This table gives calculated effective hole mass and band gap for 7 crystals that contain gallium. The method is TM, and the program is VASP. The geometries are those obtained by relaxing each crystal with HSE06. The mean atomic mass is not a calculated result. It follows directly from the formula.

```
crystal,hole mass (mₑ),band gap (eV),mean atomic mass (u)
GaAlSb2 (P3m1),0.1,0.4,85.1
GaAlAs2 (P3m1),0.2,1.1,61.6
GaAlP2 (P3m1),0.4,1.6,39.7
Al4GaAsP4 (Cm),0.4,1.5,37.6
GaBiTeO6 (P312),0.6,2.6,55.8
SrAlGaS4 (P4/nbm),0.9,2.9,44.7
AlGaTeS2 (Pmm2),2.0,2.5,57.7
```

Crystals with a larger band gap mostly have a larger effective hole mass as well. GaBiTeO6 and AlGaTeS2 go against the tendency. With 2.6 eV against 2.5 eV, the band gap of GaBiTeO6 is larger, while its effective hole mass, 0.6 mₑ, is smaller than that of AlGaTeS2, 2.0 mₑ.

Changing one element down its group gives the series GaAlP2 1.6 eV, GaAlAs2 1.1 eV, GaAlSb2 0.4 eV, in which the band gap falls at each step. The band gap ranges from 0.4 eV for GaAlSb2 to 2.9 eV for SrAlGaS4.